Calculated lattice thermal conductivity at 300 K and mean nearest-neighbour distance of crystals of space group P-43m

Using VASP 6.6.1 with r2SCAN, the lattice thermal conductivity at 300 K and mean nearest-neighbour distance were calculated for 9 crystals of space group P-43m, and the results are gathered in the table.

| crystal | lattice thermal conductivity at 300 K (W/(m K)) | mean nearest-neighbour distance (Å) |
|---|---|---|
| Be3CdSe4 | 14 | 2.3215 |
| Zn3HgS4 | 4 | 2.3704 |
| Ga4As3P | 39 | 2.4080 |
| BeCd3Se4 | 6 | 2.4193 |
| ZnHg3S4 | 1 | 2.4309 |
| In4AsP3 | 45 | 2.5720 |
| Cd4Se3S | 8 | 2.5988 |
| MgZn3Te4 | 12 | 2.6741 |
| Cd4TeSe3 | 5 | 2.6894 |

Knowing the lattice thermal conductivity at 300 K of a crystal here tells us little about its mean nearest-neighbour distance. Of all entries, In4AsP3 shows the highest lattice thermal conductivity at 300 K, 45 W/(m K), and ZnHg3S4 the lowest, 1 W/(m K). On average, the lattice thermal conductivity at 300 K comes to 4 W/(m K) for the 3 crystals that contain sulfur and to 20 W/(m K) for the others.